## Calculated mean nearest-neighbour distance and band gap of crystals of space group P1

This table lists 19 crystals of space group P1 with their mean nearest-neighbour distance and band gap. All values were calculated with PBEsol in VASP.

```
crystal       mean nearest-neighbour distance (Å)  band gap (eV)
Re2MoSe4                                    2.516           0.94
Zn4Si3GeN8                                  1.823           3.06
BaPb2As2O8                                  1.886           3.17
Fe4SbAs3S4                                  2.236           0.70
ZrHf2SnO8                                   2.041           3.38
Sc2TeSeO                                    2.421           0.00
AlGa6InO12                                  1.865           2.09
V4AlGaBi2O16                                1.808           1.74
HfSi2Ge2SnN8                                1.799           1.53
Zr3HfS8                                     2.519           0.52
Al2Cu2TeSeS2                                2.344           1.14
Li4Ge3SnN4O4                                1.837           2.75
Si3SnSe4S4                                  2.211           1.68
Zn4Sn4SbP7                                  2.411           0.32
GeCO4                                       1.481           4.13
Ge6TeSe2S3                                  2.557           0.20
K4Zn3CdO6                                   2.158           1.15
Al2CdTe2Se2                                 2.501           0.44
Li2H6SeSO10                                 1.331           4.06
```

- The largest mean nearest-neighbour distance in the table belongs to Ge6TeSe2S3, at 2.557 Å, and the smallest to Li2H6SeSO10, at 1.331 Å.
- Across the table, a smaller mean nearest-neighbour distance is mostly found in crystals whose band gap is larger.
- For ZrHf2SnO8 and HfSi2Ge2SnN8 the tendency is reversed: band gap 3.38 eV against 1.53 eV, mean nearest-neighbour distance 2.041 Å against 1.799 Å, so ZrHf2SnO8 has the larger band gap but the larger mean nearest-neighbour distance.

These results say nothing about whether each crystal can be made. A number of them exist only on paper.